Computed minimum direct gap, volume per atom, formation energy and effective electron mass: crystals of space group Pmm2

We calculated the minimum direct gap, volume per atom, formation energy and effective electron mass for 11 crystals of space group Pmm2 and collected the results in the table below. The method was PBE, and the program was SIESTA 5.4.2.

| crystal | minimum direct gap (eV) | volume per atom (Å³) | formation energy (eV/atom) | electron mass (mₑ) |
|---|---|---|---|---|
| RbYSeO | 0.798 | 30.485 | −2.101 | 0.394 |
| Zr3HfS8 | 0.893 | 20.825 | −1.439 | 0.182 |
| ZnCdSnO3 | 0.941 | 17.712 | −1.145 | 0.412 |
| LiAgGeO3 | 0.964 | 13.689 | −1.312 | 0.410 |
| BaCaPI | 1.073 | 44.931 | −1.264 | 0.355 |
| CsYSO | 1.456 | 30.442 | −2.176 | 0.456 |
| Ba3HfTi2O9 | 2.553 | 13.945 | −3.293 | 0.776 |
| BaZrSnPbO6 | 2.574 | 14.858 | −2.452 | 0.418 |
| BaZrHfPbO6 | 3.642 | 14.892 | −3.073 | 0.589 |
| KLaHf2O6 | 3.725 | 14.144 | −3.431 | 0.709 |
| NaZn2TlF6 | 4.399 | 14.210 | −2.404 | 0.629 |

The effective electron mass and the formation energy tended to move in opposite directions. Crystals whose effective electron mass was larger mostly had a formation energy that was lower. The trend did not hold for every pair. ZnCdSnO3 had the larger effective electron mass (0.412 mₑ against 0.182 mₑ), yet its formation energy (−1.145 eV/atom) was higher than that of Zr3HfS8 (−1.439 eV/atom). The volumes we obtained with PBE were likely to be a little larger than measured ones, so the densities were likely a little too low.